**Volume per atom, formation energy and density of states near the Fermi level of crystals of space group P4/mmm**

Below are volume per atom, formation energy and density of states near the Fermi level for 9 crystals of space group P4/mmm. All numbers come from PBEsol calculations run in VASP.

```
crystal    volume per atom (Å³)  formation energy (eV/atom)  DOS within 0.2 eV of the Fermi level (states/eV per atom)
NaLaPb2O6                14.943                      -1.611                                                       0.18
Ba2RuPbO6                14.649                      -1.780                                                       0.21
InAg6Si                  16.904                       0.035                                                       0.27
Ca3AlN3                  15.866                      -0.882                                                       0.33
Ba2VMoO6                 12.395                      -2.709                                                       0.35
NaCu4Se3                 17.724                      -0.302                                                       0.35
TaRh2Ir                  14.376                      -0.649                                                       0.45
Mg4As2Te                 24.655                      -0.331                                                       0.46
HfRuPb2O6                12.965                      -1.811                                                       0.48
```

The density of states near the Fermi level ranges from 0.18 states/eV per atom for NaLaPb2O6 to 0.48 states/eV per atom for HfRuPb2O6. The volume per atom and the density of states near the Fermi level do not follow each other in any clear way here. Compare Ba2RuPbO6 and TaRh2Ir. Their volumes per atom almost match (14.649 Å³, 14.376 Å³), while their densities of states near the Fermi level differ clearly (0.21 states/eV per atom, 0.45 states/eV per atom).